## Surface energy and density of states near the Fermi level across films with (101) faces

The table below lists the surface energy and density of states near the Fermi level of 10 films with (101) faces, all calculated with PBEsol in VASP.

```
crystal,crystal structure,film,surface energy (J/m²),DOS within 0.2 eV of the Fermi level (states/eV per atom)
Ta2Co(101),I4/mcm,3.8 Å,3.05,1.245
CoMo(101),P4/mmm,8.5 Å,2.94,1.249
NiW(101),P4/mmm,10.8 Å,2.66,0.805
Zr4AuP(101),P4/mcc,4.1 Å,1.74,1.050
ZrGeSb(101),P4/nmm,6.9 Å,1.36,0.437
BaCo2As2(101),I4/mmm,7.3 Å,1.05,0.590
AgAu(101),P4/mmm,14.1 Å,1.00,0.262
ZnIn2(101),I4/mcm,6.3 Å,0.59,0.519
TlNi2S2(101),I4/mmm,10.7 Å,0.50,0.902
Hg(101),I4/mmm,12.5 Å,0.26,0.237
```

Of all the crystals here, Hg(101) has the lowest density of states near the Fermi level, 0.237 states/eV per atom, and CoMo(101) the highest, 1.249 states/eV per atom. There is a rough trend. A higher density of states near the Fermi level usually comes with a higher surface energy.

Compare TlNi2S2(101) and ZrGeSb(101): TlNi2S2(101) has a density of states near the Fermi level of 0.902 states/eV per atom and ZrGeSb(101) one of 0.437 states/eV per atom, so TlNi2S2(101) has the higher density of states near the Fermi level. Its surface energy is lower, though: 0.50 J/m² for TlNi2S2(101), 1.36 J/m² for ZrGeSb(101). Averaged over the 3 crystals that contain cobalt, the density of states near the Fermi level is 1.028 states/eV per atom. For the rest it is 0.602 states/eV per atom.